For this part of the report, 7 crystals with the fcc structure were calculated with r2SCAN in the unnamed code, and their density and volume per atom are given in the table.

```
crystal  density (g/cm³)  volume per atom (Å³)
B                   3.08                  5.82
Si                  3.37                 13.86
Os                 22.45                 14.07
As                  6.51                 19.11
Se                  6.43                 20.38
Li                  0.55                 20.98
Gd                  7.56                 34.54
```

Os had the highest density of all the crystals, 22.45 g/cm³, whereas the density of Li was the lowest, 0.55 g/cm³. No clear relation between density and volume per atom could be seen in this table. The relation used was that density is the mean atomic mass over the volume per atom. Taking mass in u and volume in Å³, multiplying by 1.6605 gave g/cm³.